This entry collects density and volume per atom for 17 crystals that contain sulfur. The values come from PET-OMat-S calculations carried out in UPET 0.3.1. The mean atomic mass is not a calculated result but follows directly from the formula.

```
crystal	structure	density (g/cm³)	mean atomic mass (u)	volume per atom (Å³)
Mg4SO3	Pm-3m	3.066	22.16	12.0
Cu2B2Te3S	C2	5.925	70.45	19.7
TaInS2	P-6m2	6.966	89.97	21.4
KLi2PS4	I-42m	2.014	26.52	21.9
Zn5TeS4	I-4m2	4.415	58.27	21.9
MgAg2SiS4	Pmn2_1	3.726	49.55	22.1
Zn5PbS6	P3m1	4.532	60.54	22.2
ZnAlCdAgS4	I-4	4.106	55.11	22.3
Mg2PbSe2S	P-3m1	5.424	74.30	22.7
Mg2SnSe2S	I4mm	4.345	59.55	22.8
Zn4TeSeS2	P3m1	4.738	66.53	23.3
Zn3Cd2Se2S3	Cm	4.711	67.51	23.8
Zn4Te2SeS	P3m1	5.068	78.47	25.7
Cd4Hg2SeS5	P3m1	5.582	90.84	27.0
Cd3Hg3SeS5	Cm	5.998	98.19	27.2
InAgTeS	P1	5.320	95.59	29.8
SnPb3TeSe2S	Pmm2	7.294	132.24	30.1
```

SnPb3TeSe2S has the largest volume per atom in the table, at 30.1 Å³, while Mg4SO3 has the smallest, at 12.0 Å³. Crystals with a higher mean atomic mass generally have a larger volume per atom as well, though not without exception.

TaInS2 and Mg2SnSe2S run against this trend. The mean atomic mass of TaInS2 is higher (89.97 u versus 59.55 u), while its volume per atom is smaller (21.4 Å³ versus 22.8 Å³). Comparing Cu2B2Te3S with ZnAlCdAgS4 gives a further exception. Although the mean atomic mass is higher for Cu2B2Te3S (70.45 u) than for ZnAlCdAgS4 (55.11 u), the volume per atom of Cu2B2Te3S (19.7 Å³) is smaller than that of ZnAlCdAgS4 (22.3 Å³). Splitting the table, the 4 crystals that contain magnesium give a mean volume per atom of 19.9 Å³, while the others give 24.3 Å³.